The table below lists the density and band gap of 8 crystals that contain antimony, all calculated with SCAN in VASP 6.6.1.

```
crystal     structure  density (g/cm³)  band gap (eV)
Al6Sb3As2P       P31m            3.838          0.676
Cs2AuSbCl6      Fm-3m            4.386          0.218
InAlSb2          P3m1            5.010          0.550
GaSb         wurtzite            5.552          0.000
GaInSbAs         P3m1            5.564          0.000
GaSbN2           P3m1            5.596          0.239
In4Sb3As         Amm2            5.642          0.000
Zr2PdSb3        P-4m2            8.182          0.000
```

Crystals with a higher density tend to have a smaller band gap. This does not hold for GaSbN2 compared with GaSb. With a higher density, 5.596 g/cm³ versus 5.552 g/cm³, GaSbN2 nonetheless has a larger band gap, 0.239 eV versus 0.000 eV.